# Comparison of birefringence, refractive index and volume per atom across crystals that contain lithium

All 8 crystals that contain lithium in the table were calculated in VASP with PBEsol, and the birefringence, refractive index and volume per atom given are the resulting values.

```json
[
  {"crystal": "LiCNO (R3m)", "birefringence, extraordinary less ordinary index": 0.33, "long-wavelength refractive index": 1.607, "volume per atom (Å³)": 10.69},
  {"crystal": "Li2HfF6 (P-31m)", "birefringence, extraordinary less ordinary index": 0.01, "long-wavelength refractive index": 1.523, "volume per atom (Å³)": 10.87},
  {"crystal": "LiTaO3 (R-3)", "birefringence, extraordinary less ordinary index": -0.36, "long-wavelength refractive index": 2.056, "volume per atom (Å³)": 11.13},
  {"crystal": "LiGaO2 (P4_12_12)", "birefringence, extraordinary less ordinary index": -0.04, "long-wavelength refractive index": 1.800, "volume per atom (Å³)": 11.21},
  {"crystal": "BaLi2Ta2O7 (I4/mmm)", "birefringence, extraordinary less ordinary index": -0.13, "long-wavelength refractive index": 2.202, "volume per atom (Å³)": 12.00},
  {"crystal": "LiGaS2 (P-3m1)", "birefringence, extraordinary less ordinary index": -0.26, "long-wavelength refractive index": 2.732, "volume per atom (Å³)": 16.11},
  {"crystal": "Li4IBr3 (Pm-3m)", "birefringence, extraordinary less ordinary index": 0.00, "long-wavelength refractive index": 1.937, "volume per atom (Å³)": 21.44},
  {"crystal": "LiNbCl6 (R-3)", "birefringence, extraordinary less ordinary index": 0.05, "long-wavelength refractive index": 2.096, "volume per atom (Å³)": 23.19}
]
```

LiNbCl6 has the largest volume per atom in the table, at 23.19 Å³, while LiCNO has the smallest volume per atom, at 10.69 Å³. There is a general tendency here: where the volume per atom is larger, the refractive index is usually higher as well. Comparing Li4IBr3 and BaLi2Ta2O7 shows an exception. The volume per atom is larger for Li4IBr3 (21.44 Å³) than for BaLi2Ta2O7 (12.00 Å³). The refractive index, however, is lower for Li4IBr3 (1.937) than for BaLi2Ta2O7 (2.202). Averaged over the 4 entries that contain oxygen, the volume per atom comes to 11.26 Å³, against 17.90 Å³ for the remaining crystals.